### The density and volume per atom of crystals of four elements

What follows is a table of 16 crystals of four elements. The density and volume per atom given for each were calculated in VASP 6.6.1 with PBE.

| crystal | density (g/cm³) | volume per atom (Å³) |
|---|---|---|
| Li2MgSiS4 (Pmn2_1) | 1.974 | 20.456 |
| HfSiGeTe6 (P2) | 3.922 | 49.156 |
| MgZn2GeO4 (Cm) | 4.736 | 12.785 |
| Sc2GaInN4 (P1) | 4.834 | 14.190 |
| BaSr2Ti3O9 (Cmmm) | 5.300 | 12.536 |
| Sr3ZnFe2O6 (P4/mmm) | 5.333 | 13.905 |
| LaTiAl2O6 (I-42m) | 5.441 | 10.277 |
| YAlGa2O6 (R3) | 5.508 | 10.592 |
| Al8Cu2AgPt (C222) | 5.564 | 16.064 |
| Ge2Sn2Te3Se (P4/mmm) | 6.056 | 28.941 |
| KLa2TaO6 (P4mm) | 6.314 | 15.619 |
| Ga3InBi3P (R3m) | 6.469 | 31.507 |
| ZnPbTeS (Pmmn) | 6.796 | 26.405 |
| HfTi3CN (Amm2) | 7.081 | 13.605 |
| Hf2TiSi4Ge (Pm) | 7.253 | 16.879 |
| TiTa2RuO8 (P2/m) | 7.695 | 11.488 |

Of all the crystals in the table, TiTa2RuO8 has the highest density, 7.695 g/cm³, and Li2MgSiS4 the lowest, 1.974 g/cm³. One looks in vain here for a clear link between the density and the volume per atom. To obtain a density, one divides the mean atomic mass by the volume per atom. If the mass is given in u and the volume in Å³, the factor 1.6605 converts the result to g/cm³. The 3 crystals that contain silicon have a mean density of 4.383 g/cm³, the others one of 5.933 g/cm³.